**Table of ionisation energy, band gap and electron affinity for films with (001) faces**

The table lists the ionisation energy, band gap and electron affinity of 8 films with (001) faces. All values were calculated with r2SCAN+D4 in VASP. The crystal structures had been relaxed with r2SCAN before these calculations.

| crystal | crystal structure | film | ionisation energy (eV) | band gap (eV) | electron affinity (eV) |
|---|---|---|---|---|---|
| InAs(001) | Pa-3 | 11.1 Å | 5.0 | 0.62 | 4.4 |
| NaMgSb(001) | P4/nmm | 7.6 Å | 3.3 | 1.77 | 1.5 |
| YbTe(001) | rock salt | 15.6 Å | 4.9 | 1.87 | 3.1 |
| LiInSi2O6(001) | C2/c | 10.1 Å | 6.2 | 2.23 | 4.0 |
| BaCeO3(001) | Pnma | 12.4 Å | 5.3 | 2.30 | 3.0 |
| MgH2(001) | rutile | 4.5 Å | 5.3 | 3.68 | 1.6 |
| NaHS(001) | P2_1/m | 11.6 Å | 5.5 | 3.98 | 1.5 |
| CsI(001) | rock salt | 11.7 Å | 5.7 | 4.53 | 1.1 |

Of all crystals here, InAs(001) has the largest electron affinity, with 4.4 eV. At the other end is CsI(001), with 1.1 eV. The electron affinity and the band gap tend to move in opposite directions. A larger electron affinity usually goes with a smaller band gap. BaCeO3(001) and NaMgSb(001) break the pattern. The electron affinity is 3.0 eV for BaCeO3(001) and 1.5 eV for NaMgSb(001). The band gap is 2.30 eV for BaCeO3(001) and 1.77 eV for NaMgSb(001), so that of BaCeO3(001) is larger.